We calculated the density and volume per atom of 9 crystals that contain lithium with LDA, using VASP 6.6.1. The results are listed below. Unlike the other columns, the mean atomic mass is fixed by the formula alone.

| crystal | structure | mean atomic mass (u) | density (g/cm³) | volume per atom (Å³) |
|---|---|---|---|---|
| LiLaSe3 | cubic perovskite | 76.6 | 6.23 | 20.4 |
| LiMg | R-3m | 15.6 | 1.32 | 19.6 |
| LiIn | Fd-3m | 60.9 | 5.45 | 18.5 |
| LiHg | CsCl type | 103.8 | 10.47 | 16.5 |
| LiAg | CsCl type | 57.4 | 6.75 | 14.1 |
| LiGa | Fd-3m | 38.3 | 4.59 | 13.9 |
| K2LiAlF6 | Fm-3m | 22.6 | 3.37 | 11.1 |
| LiF | wurtzite | 13.0 | 2.35 | 9.2 |
| LiF | CsCl type | 13.0 | 2.90 | 7.4 |

There is a tendency for the volume per atom to be larger when the mean atomic mass is higher. LiAg and LiMg go against this tendency. LiAg has the higher mean atomic mass (57.4 u against 15.6 u), yet its volume per atom is smaller: 14.1 Å³ against 19.6 Å³.

The volume per atom ranges from 7.4 Å³ for LiF (CsCl type) to 20.4 Å³ for LiLaSe3. The mean volume per atom is 9.2 Å³ among the 3 crystals that contain fluorine and 17.2 Å³ among the rest.